### Point defects in crystals that contain oxygen, calculated change in volume per atom and gap between filled and empty levels

Calculated change in volume per atom and gap between filled and empty levels for 10 point defects in crystals that contain oxygen. Method HSE06, program unnamed.

| crystal | crystal structure | defect | change in volume (%) | gap between filled and empty levels (eV) |
|---|---|---|---|---|
| MgAl2O4 | Cmcm | Se-doped, cell of 70 atoms | 3.36 | 4.9 |
| LaVO4 | I4_1/amd | Nb-doped, cell of 36 atoms | 1.50 | 4.8 |
| SrZrO3 | Pnma | Se-doped, cell of 40 atoms | 3.68 | 4.2 |
| Ta2O5 | Cmmm | 25% Sn | 2.58 | 1.9 |
| ZnO | wurtzite | Se-doped, cell of 36 atoms | 2.52 | 1.8 |
| LuVO4 | I4_1/amd | 12.5% P | 14.49 | 1.5 |
| Ba2SnO4 | I4/mmm | P-doped, cell of 35 atoms | 5.13 | 1.4 |
| LiLa2FeO6 | R-3 | Ir-doped, cell of 40 atoms | 2.13 | 1.4 |
| Bi2TeO2 | I4/mmm | 25% Sb | −0.68 | 0.4 |
| Bi2SeO2 | I4/mmm | Pd-doped, cell of 25 atoms | 4.54 | 0.0 |

Gap between filled and empty levels versus change in volume per atom: no discernible pattern. Of all entries, LuVO4 with 12.5% P has the largest change in volume per atom and Bi2TeO2 with 25% Sb the smallest (14.49 % and −0.68 %).